Films with (101) faces and their calculated electron affinity, minimum direct gap and ionisation energy

Calculated values of electron affinity, minimum direct gap and ionisation energy are given below for 8 films with (101) faces. All were obtained with HSE06@PBE using GPAW 26.7.0. Structural relaxation was carried out in advance with PBE.

```
crystal          crystal structure    film  electron affinity (eV)  minimum direct gap (eV)  ionisation energy (eV)
KInTe2(101)                 I4/mcm   5.7 Å                     2.4                    2.640                   4.912
Bi2SeO2(101)                I4/mmm   7.5 Å                     2.9                    2.604                   5.357
Bi2SO2(101)                 I4/mmm  11.1 Å                     2.9                    2.523                   5.426
Cs2SnI4Br2(101)             I4/mmm  20.5 Å                     5.0                    1.302                   6.317
In2CdSe4(101)                I-42m  15.9 Å                     4.8                    1.596                   6.383
ZnIn2Se4(101)                I-42m  15.7 Å                     4.7                    1.667                   6.410
HfO2(101)                 P4_2/nmc  11.9 Å                     2.0                    6.109                   7.985
SnO2(101)                   rutile  10.8 Å                     6.6                    1.993                   8.583
```

Of all entries, the electron affinity is largest for SnO2(101) (6.6 eV) and smallest for HfO2(101) (2.0 eV). Where the minimum direct gap is larger, the electron affinity is, as a rule, smaller. An exception is formed by SnO2(101) and In2CdSe4(101): the minimum direct gap of SnO2(101) (1.993 eV) is larger than that of In2CdSe4(101) (1.596 eV), yet its electron affinity (6.6 eV) is larger than that of In2CdSe4(101) (4.8 eV).